## Computed density of states near the Fermi level and distance to the site's neighbours for point defects in crystals that contain indium

All density of states near the Fermi level and distance to the site's neighbours values for the 9 point defects in crystals that contain indium below were calculated in the unnamed code at the HSE06 level.

| crystal | crystal structure | defect | DOS within 0.4 eV of the Fermi level (states/eV per atom) | mean distance to neighbours (Å) |
|---|---|---|---|---|
| Ti2InN | P6_3/mmc | Cd-doped, cell of 32 atoms | 0.398 | 3.02 |
| In2Pt | antifluorite | Hg-doped, cell of 24 atoms | 0.354 | 2.82 |
| Sc3InN | Pm-3m | Cd-doped, cell of 35 atoms | 0.370 | 3.14 |
| ScInPdPt | F-43m | Cd-doped, cell of 32 atoms | 0.386 | 2.85 |
| Ca3InO | Pm-3m | Cd-doped, cell of 35 atoms | 0.322 | 2.91 |
| Ti3In | P6_3/mmc | Sn-doped, cell of 24 atoms | 0.593 | 2.92 |
| InNi3Sn2 | P6/mmm | Mg-doped, cell of 36 atoms | 0.282 | 2.65 |
| InPt7 | Fm-3m | Sn-doped, cell of 32 atoms | 0.796 | 2.80 |
| InSb | Cmcm | Hf-doped, cell of 24 atoms | 0.311 | 3.14 |

The distance to the site's neighbours and the density of states near the Fermi level show no clear relation to each other in this table.